The values in the table are the formation energy, effective hole mass and minimum direct gap of 20 crystals that contain indium, each calculated with PBE in VASP 6.6.1.

| crystal | structure | formation energy (eV/atom) | hole mass (mₑ) | minimum direct gap (eV) |
|---|---|---|---|---|
| Ga3In2As2P3 | Cm | -0.312 | 0.1 | 0.46 |
| Ga2In4AsP5 | Pm | -0.270 | 0.1 | 0.32 |
| GaIn4P5 | R3m | -0.249 | 0.1 | 0.37 |
| AlIn4P5 | Imm2 | -0.305 | 0.2 | 0.84 |
| Ga2InN3 | Imm2 | -0.247 | 0.2 | 0.57 |
| Al3InAs2P2 | Pm | -0.444 | 0.2 | 1.16 |
| InBN2 | P-4m2 | 0.065 | 0.3 | 0.68 |
| Al5InP6 | P31m | -0.558 | 0.4 | 2.09 |
| Lu2ScInN4 | R3m | -1.328 | 0.4 | 1.72 |
| NaInTe2 | I4/mcm | -0.577 | 0.5 | 0.74 |
| YSc2In2N5 | Cm | -0.951 | 0.5 | 1.40 |
| Al4GaIn2N7 | Imm2 | -0.774 | 0.5 | 1.28 |
| Al4InN5 | R3m | -1.013 | 0.7 | 1.27 |
| Sc4AlInSb6 | Cm | -0.315 | 0.8 | 0.89 |
| Zn2GaIn3O8 | Cm | -1.557 | 0.8 | 0.80 |
| ScInN2 | P-4m2 | -0.751 | 1.2 | 1.82 |
| AlGaIn2O6 | P-6m2 | -1.987 | 1.9 | 1.92 |
| Ga2InBiO6 | R3 | -1.532 | 2.2 | 2.49 |
| Zr2InAgO6 | I-42m | -2.273 | 2.3 | 1.12 |
| LuIn3O6 | Cm | -2.030 | 3.1 | 1.56 |

- At one end of the range was Ga2InBiO6, with a minimum direct gap of 2.49 eV. At the other was Ga2In4AsP5, with 0.32 eV.
- Broadly, the crystals with the higher formation energies were those with the smaller minimum direct gaps.
- A counterexample came from Al5InP6 and Zr2InAgO6: with -0.558 eV/atom the formation energy of Al5InP6 was higher than the -2.273 eV/atom of Zr2InAgO6, but its minimum direct gap of 2.09 eV was larger than 1.12 eV.
- Averaged over the 3 crystals that contain arsenic, the minimum direct gap came to 0.65 eV. For the others it was 1.27 eV.